This table holds the minimum optical phonon frequency and Drude plasma energy for 11 crystals of space group P4/mmm that contain silver. None of it is measured: the numbers were computed with PBEsol, using the unnamed code.

| crystal | min. optical phonon at Γ (cm⁻¹) | Drude plasma energy (eV) |
|---|---|---|
| InAg2Au | 74.8 | 8.32 |
| Al2CuAg | 75.5 | 8.36 |
| TiAgIr2 | 101.3 | 4.31 |
| Al3Cu2Ag | 52.5 | 7.62 |
| Cu2AgRh | 37.0 | 5.74 |
| Cu2AgRu | -42.3 | 5.53 |
| Al3NiAg2 | 67.2 | 6.20 |
| In4AgAu | 54.0 | 7.46 |
| InAg2Sn | 57.1 | 8.41 |
| InAg2Ge | 63.0 | 7.90 |
| AgMo3 | 146.4 | 5.03 |

We see no clear connection between the minimum optical phonon frequency and the Drude plasma energy in these crystals. The highest minimum optical phonon frequency belongs to AgMo3, with 146.4 cm⁻¹, and the lowest minimum optical phonon frequency to Cu2AgRu, with -42.3 cm⁻¹.

A negative number in this phonon table stands for an imaginary frequency. When one appears, the structure is not stable in this form.